For 19 crystals with the Heusler structure, the lattice parameter a, elastic constant C11 and elastic constant C44 given here were obtained from r2SCAN calculations carried out with the unnamed code.

```
crystal,a (Å),C11 (GPa),C44 (GPa)
Ac2ZnPb,8.11,58.5,23.64
Ac2ZnSn,8.03,61.4,25.61
ZnCd2Ag,6.63,74.6,37.85
LiSc2Rh,6.54,145.9,20.81
TiAl2Pt,6.20,221.6,92.24
AlRu2Mo,6.08,356.8,121.14
TiAlRu2,6.05,364.4,98.99
Al2CoAu,6.02,171.4,83.03
LiAl2Rh,5.99,172.5,106.76
InFeCo2,5.94,220.6,104.59
V2FeW,5.92,473.5,97.98
Al2FeRh,5.83,360.4,137.03
Al2CoRu,5.82,364.0,136.63
TiZnNi2,5.81,208.1,104.53
MnGaCo2,5.68,258.4,157.83
CrGaCo2,5.67,270.3,161.08
ZnFeCo2,5.67,208.4,149.39
AlFeCo2,5.66,390.5,163.02
ZnNi2Si,5.62,226.0,98.46
```

At one end of the range stands Ac2ZnPb, whose lattice parameter a of 8.11 Å is the largest in the table, and at the other end ZnNi2Si, with 5.62 Å. The elastic constant C44 and the lattice parameter a tend to move in opposite directions: where the elastic constant C44 is higher, the lattice parameter a is mostly smaller. The tendency does not hold for every pair. Al2FeRh has the higher elastic constant C44 (137.03 GPa against 98.46 GPa for ZnNi2Si), yet its lattice parameter a of 5.83 Å is larger than that of ZnNi2Si, at 5.62 Å. The comparison of AlRu2Mo with V2FeW yields an exception too, because the elastic constant C44 of AlRu2Mo is higher (121.14 GPa against 97.98 GPa) and yet its lattice parameter a is larger, 6.08 Å as opposed to 5.92 Å for V2FeW.